In this example, GPAW 26.7.0 and PBE were used to calculate the effective hole mass and minimum direct gap for 8 crystals that contain oxygen, and the results are collected in the table below. Before these calculations, the crystal structures had been relaxed with PBEsol. Only the mean atomic mass is not calculated here. It is simply derived from the formula of each crystal. One caution: a calculation like this cannot show that all of these crystals can be made, and some of them exist only on paper.

```
crystal,hole mass (mₑ),minimum direct gap (eV),mean atomic mass (u)
AlIn3O6 (Cm),1.52,1.3,47
AlHO2 (Pmn2_1),0.91,6.1,15
CO2 (Ima2),2.85,7.2,15
Zr2HfTiO8 (I-4),1.62,3.5,45
SiGe2SnO8 (Pmmm),1.49,1.6,35
Ga2O3 (Ia-3),1.86,2.7,37
ZrHfSi2O8 (I-4),1.48,4.6,38
SnTeO4 (Pnma),1.68,1.6,52
```

It is worth checking whether effective hole mass and mean atomic mass are related. For these crystals, no clear link can be seen. Looking down the column, CO2 has the largest effective hole mass in the table (2.85 mₑ), while AlHO2 has the smallest (0.91 mₑ).